## Crystals of the Cu3Au type: bulk modulus, lattice parameter a, degree of spin polarisation near the Fermi level and shear modulus

We calculated the bulk modulus, lattice parameter a, degree of spin polarisation near the Fermi level and shear modulus of 7 crystals of the Cu3Au type. The method was LDA, and the program was SIESTA 5.4.2.

| crystal | bulk modulus (GPa) | a (Å) | degree of spin polarisation (%) | shear modulus (GPa) |
|---|---|---|---|---|
| Fe3Sn | 192.7 | 3.71 | 70 | 67.75 |
| FeNi3 | 269.5 | 3.45 | 59 | 124.47 |
| Ni3Pt | 266.7 | 3.56 | 56 | 108.98 |
| NiPd3 | 231.1 | 3.75 | 52 | 71.60 |
| TaFe3 | 281.6 | 3.59 | 38 | 104.80 |
| NiPt3 | 295.1 | 3.80 | 37 | 103.58 |
| VFe3 | 302.8 | 3.46 | 23 | 136.36 |

The bulk modulus generally decreases with increasing degree of spin polarisation near the Fermi level. This holds for most, though not necessarily all, of the crystals. Compare FeNi3 with NiPd3. The degree of spin polarisation near the Fermi level is 59 % for FeNi3 and 52 % for NiPd3. The bulk modulus, however, is 269.5 GPa for FeNi3 and 231.1 GPa for NiPd3, so that of FeNi3 is higher.